Below are 13 crystals that contain germanium with their densities of states near the Fermi level. The values come from r2SCAN calculations run in VASP. Relaxation of the structures was done earlier, using PBE. No calculation lies behind the mean atomic mass. It follows directly from the formula.

| crystal | mean atomic mass (u) | DOS within 0.2 eV of the Fermi level (states/eV per atom) |
|---|---|---|
| HfSi3Ge2C2 (P3m1) | 54 | 0.28 |
| Ni2Pt2SiGe3 (Pm) | 94 | 0.30 |
| Na6GeO (P-6m2) | 28 | 0.30 |
| BaMnGe (P4/nmm) | 88 | 0.31 |
| PdGe (Pmma) | 90 | 0.33 |
| NiPtSiGe (P2_1/m) | 89 | 0.35 |
| CuGe (P6/mmm) | 68 | 0.40 |
| Co3PtSi3Ge (R3) | 66 | 0.44 |
| PdIrGe2 (P2_1) | 111 | 0.53 |
| Ti2SiGe (Pmmm) | 49 | 0.54 |
| Ni4SiGe (P-6m2) | 56 | 0.58 |
| GdFe2Ge2 (I4/mmm) | 83 | 0.59 |
| V5W3Ge (Fmm2) | 98 | 0.94 |

Sorted by mean atomic mass, the crystals show no orderly pattern in their densities of states near the Fermi level. At one end of the density of states near the Fermi level column stands V5W3Ge with 0.94 states/eV per atom. At the other end stands HfSi3Ge2C2 with 0.28 states/eV per atom.

These are calculated crystals, and the calculations do not show that all of them can be made. Some have never existed outside of paper.